In this section I turn to 9 crystals that contain tellurium. Their volume per atom and density, as listed below, come from calculations with PET-OMat-S+D3(BJ) that I carried out in UPET 0.3.1.

```
crystal	structure	volume per atom (Å³)	density (g/cm³)
Hg4Te2SeS	Pm	31.420	7.72
MgAlSbTe	R3m	30.950	4.03
GaInTeSe	P-6m2	29.452	5.51
Bi6Te3Se4S2	P-1	29.356	7.61
MgTe	P6_422	28.948	4.36
ZrGeTe4	Cmc2_1	28.228	6.61
Zn2BeHgTe2Se2	Pmm2	25.096	6.23
ZrGeTe	P4/nmm	21.042	7.67
ZnBeTeS	R3m	20.720	4.69
```

Between density and volume per atom the table shows no evident connection. I recall that the density of a crystal is the mean mass of its atoms divided by the volume each atom occupies. In units of u and Å³, the conversion to g/cm³ requires a factor of 1.6605. Whether all of these crystals can be synthesised is not something these calculations reveal, and some of them exist only on paper.